Lattice parameter a, Young's modulus, elastic constant C13 and minimum optical phonon frequency for a set of crystals of space group R-3

For 6 crystals of space group R-3, lattice parameter a, Young's modulus, elastic constant C13 and minimum optical phonon frequency were calculated with rigid-ion Morse using LAMMPS 22 Jul 2025. The results are given below.

| crystal | a (Å) | Young's modulus (GPa) | C13 (GPa) | min. optical phonon at Γ (cm⁻¹) |
|---|---|---|---|---|
| ZrZnO3 | 5.3456 | 130 | 84.35 | 129 |
| Ba2Zr2Ti3O12 | 5.3909 | 147 | 89.44 | 96 |
| ZrNiO3 | 5.3519 | 171 | 98.98 | 152 |
| ZrCoO3 | 5.3836 | 145 | 82.91 | 136 |
| MgSiO3 | 4.8191 | 203 | 81.87 | 195 |
| ZnSiO3 | 4.7964 | 214 | 83.58 | 153 |

Where the minimum optical phonon frequency is higher, the Young's modulus is usually higher too. ZrZnO3 and Ba2Zr2Ti3O12 do not follow this tendency. ZrZnO3 has the higher minimum optical phonon frequency (129 cm⁻¹ against 96 cm⁻¹), but its Young's modulus is lower (130 GPa against 147 GPa).